Data for crystals of space group P3m1: mean nearest-neighbour distance, Debye temperature and elastic constant C13

The table lists the mean nearest-neighbour distance, Debye temperature and elastic constant C13 of 12 crystals of space group P3m1, calculated with PBEsol in GPAW 26.7.0.

```
crystal     mean nearest-neighbour distance (Å)  elastic Debye temperature (K)  C13 (GPa)
NbSiC2                                   1.9643                          608.6        120
ZrGeC2                                   2.0336                          434.1        113
Zn3HgSeS3                                2.3638                          260.0         46
Zn2HgSeS2                                2.3883                          233.5         45
Cd2HgSeS2                                2.5448                          183.9         42
Zn2HgTeS2                                2.4310                          191.1         41
CdSnPbTe3                                3.0806                          174.4         40
Zn3CdSe4                                 2.4621                          241.1         39
Zn2TeSe                                  2.4888                          242.7         32
Cd2HgTe2S                                2.6734                          159.4         32
Ge2SnTe2Se                               2.8405                          236.8         29
LiAlS2                                   2.2341                          358.0         23
```

A larger mean nearest-neighbour distance mostly goes with a lower Debye temperature in these crystals. Counter to this, Zn2TeSe combines a larger mean nearest-neighbour distance than Zn2HgSeS2 (2.4888 Å against 2.3883 Å) with a higher Debye temperature (242.7 K against 233.5 K).

The 4 crystals that contain cadmium have a mean Debye temperature of 189.7 K, the remaining ones 320.6 K. The Debye temperature is highest for NbSiC2 and lowest for Cd2HgTe2S, at 608.6 K and 159.4 K respectively.